# Table of minimum direct gap, elastic constant C44 and elastic constant C12 for crystals of two elements

Listed below are 9 crystals of two elements. For each, the minimum direct gap, elastic constant C44 and elastic constant C12 were calculated with HSE06, using VASP.

<table>
<tr><th>crystal</th><th>minimum direct gap (eV)</th><th>C44 (GPa)</th><th>C12 (GPa)</th></tr>
<tr><td>ZnO (wurtzite)</td><td>2.47</td><td>42</td><td>120.8</td></tr>
<tr><td>SiC (P6_3mc)</td><td>4.41</td><td>172</td><td>114.9</td></tr>
<tr><td>Au2Se (Pn-3m)</td><td>2.74</td><td>6</td><td>56.8</td></tr>
<tr><td>CdS (zinc blende)</td><td>2.13</td><td>28</td><td>52.7</td></tr>
<tr><td>SiGe (P6_3mc)</td><td>1.47</td><td>54</td><td>45.6</td></tr>
<tr><td>CdSe (wurtzite)</td><td>1.57</td><td>14</td><td>42.6</td></tr>
<tr><td>Ag2Se (Pn-3m)</td><td>2.42</td><td>1</td><td>35.3</td></tr>
<tr><td>Na2Se (Pn-3m)</td><td>2.28</td><td>4</td><td>15.0</td></tr>
<tr><td>SnO2 (I-42d)</td><td>4.13</td><td>8</td><td>1.9</td></tr>
</table>

The elastic constant C12 and the minimum direct gap show no clear relation in this table. The largest value of the minimum direct gap is 4.41 eV, for SiC. The smallest is 1.47 eV, for SiGe.